In this exercise we look at 6 crystals of space group P3m1. Their minimum optical phonon frequency and volume per atom were calculated with rSCAN, using VASP 6.6.1, and are listed in the table.

```
crystal,min. optical phonon at Γ (cm⁻¹),volume per atom (Å³)
HfSiC2,173,13.0
Si3Ge,94,20.7
SiGe3,67,22.2
GaInP2,95,22.9
Si3Sn,76,23.5
Ge3Pb,35,27.4
```

A larger volume per atom mostly goes with a lower minimum optical phonon frequency in this table. Compare GaInP2 with Si3Ge. The volume per atom of GaInP2 is larger (22.9 Å³ against 20.7 Å³), while its minimum optical phonon frequency is higher (95 cm⁻¹ against 94 cm⁻¹). Of all the crystals listed, HfSiC2 has the highest minimum optical phonon frequency (173 cm⁻¹) and Ge3Pb the lowest (35 cm⁻¹).